The table lists mean nearest-neighbour distance, elastic constant C44 and transverse speed of sound for 9 crystals that contain phosphorus, calculated with PBEsol in VASP.

| crystal | structure | mean nearest-neighbour distance (Å) | C44 (GPa) | transverse speed of sound (km/s) |
|---|---|---|---|---|
| Al3Sb2P | I-4m2 | 2.5397 | 41 | 2.935 |
| Ca3GeP | Pm-3m | 2.8827 | 16 | 3.054 |
| In2AsP | R3m | 2.5703 | 25 | 2.346 |
| CaLiP | P-62m | 2.7375 | 52 | 4.358 |
| Be2SiSnP4 | I-4 | 2.2149 | 71 | 4.191 |
| AlB3P4 | P3m1 | 2.0128 | 74 | 5.606 |
| AgBiPI | R3m | 2.7961 | 9 | 1.271 |
| Ga2BP3 | P3m1 | 2.1557 | 59 | 4.079 |
| Mg3PCl3 | Pm-3m | 2.5938 | 35 | 3.877 |

Broadly, a crystal with a higher transverse speed of sound also has a higher elastic constant C44. Compared with Al3Sb2P, Ca3GeP has a higher transverse speed of sound (3.054 km/s, 2.935 km/s) and still a lower elastic constant C44 (16 GPa, 41 GPa). With 5.606 km/s, AlB3P4 tops the table in transverse speed of sound. At the bottom is AgBiPI, with 1.271 km/s.